The table below holds calculated values of transverse speed of sound, bulk modulus, shear modulus and entropy at 298 K for 7 crystals of space group P2_13 that contain selenium. All of them come from PET-OMAD-S runs in UPET.

| crystal | transverse speed of sound (km/s) | bulk modulus (GPa) | shear modulus (GPa) | entropy at 298 K (J/(K·mol of atoms)) |
|---|---|---|---|---|
| PdBiSe | 1.8 | 89.19 | 30.38 | 41.2 |
| NiBiSe | 2.1 | 94.61 | 42.83 | 38.3 |
| PtBiSe | 1.7 | 100.45 | 35.06 | 42.1 |
| PdAsSe | 2.2 | 102.98 | 36.00 | 34.7 |
| NiAsSe | 2.8 | 111.90 | 55.69 | 31.3 |
| IrSbSe | 2.6 | 133.81 | 76.71 | 32.5 |
| IrAsSe | 3.0 | 155.23 | 99.97 | 29.2 |

A higher bulk modulus tends to go with a higher shear modulus. PtBiSe breaks the pattern relative to NiBiSe. Its bulk modulus is higher (100.45 GPa against 94.61 GPa), and still its shear modulus is lower (35.06 GPa against 42.83 GPa). We split the table: the 3 crystals that contain bismuth average 36.09 GPa in shear modulus, the others 67.09 GPa.